### Sheets that contain hafnium compared by band gap and mean nearest-neighbour distance

All values in the table are calculated. They cover the band gap and mean nearest-neighbour distance of 15 sheets that contain hafnium and come from LDA runs in VASP 6.6.1.

| crystal | form | band gap (eV) | mean nearest-neighbour distance (Å) |
|---|---|---|---|
| ZrHfSeO5 | single layer | 0.75 | 1.918 |
| ZrHfSeSO4 | single layer | 0.84 | 1.994 |
| ZrHfSeS2O3 | single layer | 0.90 | 2.001 |
| ZrHfSeS5 | single layer | 0.70 | 2.372 |
| ZrHfI2N2 | single layer | 0.68 | 2.424 |
| HfMoSe10 | single layer | 0.00 | 2.504 |
| HfTiSe10 | single layer | 0.00 | 2.514 |
| HfSnSe10 | single layer | 0.00 | 2.520 |
| ZrHfSe10 | single layer | 0.00 | 2.536 |
| Hf2SnSe3S3 | single layer | 0.55 | 2.537 |
| ZrHf2Se3S3 | single layer | 0.48 | 2.552 |
| Hf3TeSeS4 | single layer | 0.51 | 2.556 |
| HfSnSe2S2 | 2 layers | 0.00 | 2.562 |
| HfSnSe4 | single layer | 0.00 | 2.654 |
| HfTeSe | single layer | 0.00 | 2.699 |

Crystals with a larger mean nearest-neighbour distance tend to have a smaller band gap. One exception is Hf3TeSeS4, whose mean nearest-neighbour distance of 2.556 Å is larger than the 2.504 Å of HfMoSe10, whilst its band gap, 0.51 eV, is larger than 0.00 eV. Averaged over the 3 crystals that contain oxygen, the band gap is 0.83 eV. For the others it is 0.24 eV. Hf3TeSeS4 and HfSnSe2S2 have nearly the same mean nearest-neighbour distance (2.556 Å and 2.562 Å) but clearly different band gaps (0.51 eV and 0.00 eV).